Let us work through a set of 18 crystals of two elements. Their net spin moment per atom and degree of spin polarisation near the Fermi level were calculated with CP2K 2026.2 at the LDA level and are listed below. The atomic positions and cell shapes were taken from a relaxation with PBE. Unlike the other columns, the mean atomic mass was not calculated with the method above but worked out from the formula.

| crystal | structure | mean atomic mass (u) | net moment per atom (μB) | degree of spin polarisation (%) |
|---|---|---|---|---|
| MnO | rock salt | 35.47 | 2.399 | 46.25 |
| Fe4Co | Fmmm | 56.46 | 2.373 | 21.71 |
| Fe2Co | Fmmm | 56.87 | 2.340 | 49.52 |
| Fe3Ni | Cu3Au type | 56.56 | 2.136 | 70.88 |
| FeCo | R-3m | 57.39 | 2.110 | 70.90 |
| FeO | rock salt | 35.92 | 2.000 | 99.33 |
| Fe2Ni | P-3m1 | 56.79 | 2.000 | 75.01 |
| MnPb | P2_13 | 131.07 | 1.882 | 45.49 |
| FeNi | P4/mmm | 57.27 | 1.665 | 52.11 |
| MnAs | NiAs type | 64.93 | 1.514 | 15.89 |
| MnGa | P2_13 | 62.33 | 1.445 | 42.98 |
| Cr3Se4 | C2/m | 67.41 | 1.424 | 85.41 |
| FeO | P4_2/mmc | 35.92 | 1.173 | 49.29 |
| CoAg | WC type | 83.40 | 0.915 | 76.94 |
| FeSi | P6_3/mmc | 41.97 | 0.809 | 53.89 |
| FeGe | P6/mmm | 64.24 | 0.700 | 35.77 |
| MnZn3 | Cu3Au type | 62.77 | 0.682 | 34.75 |
| FeSb2 | Pnnm | 99.79 | 0.342 | 74.31 |

The mean atomic mass and the degree of spin polarisation near the Fermi level do not seem to follow each other here in any clear way. Of all the crystals listed, FeO (rock salt) has the highest degree of spin polarisation near the Fermi level, 99.33 %, while MnAs has the lowest, 15.89 %. The 5 crystals that contain manganese have a mean degree of spin polarisation near the Fermi level of 37.07 %. For the others, the mean is 62.70 %. Fe4Co and FeCo are close in mean atomic mass (56.46 u and 57.39 u) and still differ clearly in degree of spin polarisation near the Fermi level (21.71 % and 70.90 %).